The table lists the volume per atom and effective electron mass of 9 crystals of space group P6_3mc, calculated with r2SCAN in GPAW 26.7.0.

```
crystal  volume per atom (Å³)  electron mass (mₑ)
RbCdI3                  42.78               0.779
CsSnP                   33.83               0.161
CdS                     25.31               0.153
MgS                     22.70               0.276
ZnHgS2                  22.62               0.109
Na6ZnS4                 21.40               0.298
Ba3BPO7                 16.37               0.665
SiC                     10.39               0.407
H4NF                     9.91               0.632
```

In this table, no clear link between the volume per atom and the effective electron mass can be seen. A mean effective electron mass of 0.209 mₑ is found for the 4 crystals that contain sulfur, and one of 0.529 mₑ for the others.